# Table: band gaps of crystals that contain aluminium

The following table covers 8 crystals that contain aluminium. It shows their calculated band gaps, obtained with r2SCAN in VASP. These results rest on structures relaxed with PBEsol, which is another method than the one used here. Unlike the other columns, the mean atomic mass was not computed. It is simply read off from the formula.

```
crystal    structure  band gap (eV)  mean atomic mass (u)
AlB2N3            Cm            5.0                  15.1
Cr2AlGaO6         R3            2.8                  29.7
ZrAl2PbO6       Imm2            2.7                  44.8
Al4As3P         Amm2            1.6                  45.5
Al4CuPt       P4/mmm            0.0                  61.1
Al6Pt3Ir        P3m1            0.0                  93.9
YAl        CsCl type            0.0                  57.9
AlSb2AsP2      I-4m2            0.0                  67.9
```

The band gap and the mean atomic mass tend to move in opposite directions. A crystal with a larger band gap usually has a lower mean atomic mass.